We calculated the electronic permittivity, shear modulus, static permittivity and longitudinal speed of sound of 8 crystals that contain arsenic with PBEsol, using VASP, and list them in the table.

```
crystal,structure,electronic relative permittivity,shear modulus (GPa),static relative permittivity,longitudinal speed of sound (km/s)
Ga3As2PO12,C2,3.0,22.35,6,4.04
Al6AsP5,Cm,8.5,44.67,11,7.44
Al4AsP3,Amm2,8.6,44.22,11,7.23
Al4AsP3,Pm,8.7,42.48,11,7.17
Na3AsS4,I-43m,4.8,7.79,11,3.75
Al2BAsP2,Imm2,10.0,58.80,11,7.55
Cs2AgAsCl6,Fm-3m,5.3,12.99,13,3.55
YAsO4,I4_1/a,4.1,73.12,13,6.83
```

The highest shear modulus belongs to YAsO4 (73.12 GPa) and the lowest to Na3AsS4 (7.79 GPa). Crystals with a higher shear modulus tend to have a higher longitudinal speed of sound as well. One exception is YAsO4, which has a higher shear modulus than Al6AsP5 (73.12 GPa against 44.67 GPa) but a lower longitudinal speed of sound (6.83 km/s against 7.44 km/s).